We compute the bulk modulus, Young's modulus and density of states near the Fermi level of 11 crystals of space group P2/m with PBE, using the unnamed plane-wave code, and collect the results in the table.

| crystal | bulk modulus (GPa) | Young's modulus (GPa) | DOS within 0.2 eV of the Fermi level (states/eV per atom) |
|---|---|---|---|
| TiVW2 | 215.53 | 172 | 1.236 |
| NbMo5 | 244.17 | 282 | 0.527 |
| TaVW2 | 243.85 | 204 | 0.830 |
| Cu3PtSn4 | 86.54 | 90 | 0.358 |
| ReW3 | 316.87 | 379 | 0.727 |
| BaCaCd4Sb4 | 37.13 | 46 | 0.030 |
| BaSrCd4Sb4 | 36.34 | 45 | 0.036 |
| WMo3N4 | 358.42 | 574 | 0.445 |
| TiTaAl8 | 97.93 | 113 | 0.529 |
| Cd4Te2SeS | 54.60 | 60 | 0.266 |
| NaLiSn4As4 | 33.07 | 38 | 0.327 |

The density of states near the Fermi level ranges from 0.030 states/eV per atom for BaCaCd4Sb4 to 1.236 states/eV per atom for TiVW2. A higher density of states near the Fermi level tends to go with a higher bulk modulus in this set. One exception involves TiVW2 and WMo3N4. The density of states near the Fermi level of TiVW2 is higher (1.236 states/eV per atom against 0.445 states/eV per atom), but its bulk modulus is lower (215.53 GPa against 358.42 GPa). A density of states near the Fermi level of 0.527 states/eV per atom for NbMo5 and 0.529 states/eV per atom for TiTaAl8 puts the two close together, but the bulk modulus sets them apart: 244.17 GPa against 97.93 GPa. The mean density of states near the Fermi level reaches 0.809 states/eV per atom among the 4 crystals that contain tungsten and 0.296 states/eV per atom among the rest.